Effective hole mass, maximum zone-centre phonon frequency without LO shift and effective electron mass computed for crystals of three elements

What follows is a table of effective hole mass, maximum zone-centre phonon frequency without LO shift and effective electron mass for 9 crystals of three elements, computed with r2SCAN+D3(BJ)-ATM in the unnamed plane-wave code.

| crystal | hole mass (mₑ) | max. phonon at Γ, no LO shift (cm⁻¹) | electron mass (mₑ) |
|---|---|---|---|
| GaAlSb2 (P3m1) | 0.143 | 324.27 | 0.07 |
| Al3AsP2 (P3m1) | 0.337 | 448.60 | 0.32 |
| GaAlP2 (P3m1) | 0.348 | 446.23 | 0.29 |
| GaInS2 (P-6m2) | 0.523 | 339.07 | 0.20 |
| Al3InN4 (P3m1) | 0.762 | 840.01 | 0.30 |
| LiNbS3 (R3c) | 0.808 | 456.35 | 0.72 |
| ZrSn3S8 (R-3m) | 0.882 | 336.71 | 0.44 |
| Te2H16C11 (P-1) | 1.147 | 3111.28 | 2.50 |
| TiSiC2 (R3m) | 1.359 | 774.87 | 0.71 |

The maximum zone-centre phonon frequency without LO shift and the effective electron mass mostly move together in this table, with a higher maximum zone-centre phonon frequency without LO shift usually meaning a larger effective electron mass. The tendency does not hold for GaAlP2 and ZrSn3S8. Although GaAlP2 has a higher maximum zone-centre phonon frequency without LO shift (446.23 cm⁻¹ against 336.71 cm⁻¹), its effective electron mass (0.29 mₑ) is smaller than that of ZrSn3S8 (0.44 mₑ). The maximum zone-centre phonon frequency without LO shift ranges from 324.27 cm⁻¹ for GaAlSb2 up to 3111.28 cm⁻¹ for Te2H16C11.